# Crystals of space group R3 and their calculated mean nearest-neighbour distance and density

We list 9 crystals of space group R3 in the table below. Each row shows the mean nearest-neighbour distance and density of one crystal. These values were computed with PBEsol in VASP 6.6.1.

```
crystal      mean nearest-neighbour distance (Å)  density (g/cm³)
Ir4Si3Ge                                  2.4795             14.2
Ru4SiPb3                                  2.5126             12.7
InAg4Bi                                   2.9220             10.4
AlBiO3                                    2.0177              7.8
NaLiVBiO6                                 1.9543              5.4
ScAlGaInSe6                               2.5720              5.4
Zr3TeSe3S2                                2.6244              5.1
KNaTaNbO6                                 2.0341              5.1
NbV2MoS6                                  2.3442              5.0
```

The highest density belongs to Ir4Si3Ge. The lowest density belongs to NbV2MoS6. Sorting these crystals by density gives no clear pattern in the mean nearest-neighbour distance.